## Films that contain arsenic: mean nearest-neighbour distance and surface energy

The table below lists the mean nearest-neighbour distance and surface energy of 8 films that contain arsenic, all calculated with MACE-MPA-0 in MACE.

```
crystal	crystal structure	film	mean nearest-neighbour distance (Å)	surface energy (J/m²)
In2SbAs(11-20)	R3m	9.1 Å	2.704	0.39
Hg2AsI(11-20)	R3m	4.5 Å	2.638	0.03
NbAsP(100)	C2/m	12.1 Å	2.557	1.41
NbAs2(010)	C2/m	6.8 Å	2.544	1.55
Ga2InSbAs2(11-20)	P3m1	10.7 Å	2.530	0.45
Ga3Sb2As(110)	Cmc2_1	4.1 Å	2.515	0.38
Ga5AsP4(11-20)	R3m	7.9 Å	2.361	0.68
Al2GaAsN2(100)	P2_1	10.3 Å	1.998	0.64
```

Mean nearest-neighbour distance runs from 1.998 Å for Al2GaAsN2(100) up to 2.704 Å for In2SbAs(11-20). Sorting by surface energy does not bring the mean nearest-neighbour distance into any recognisable order here.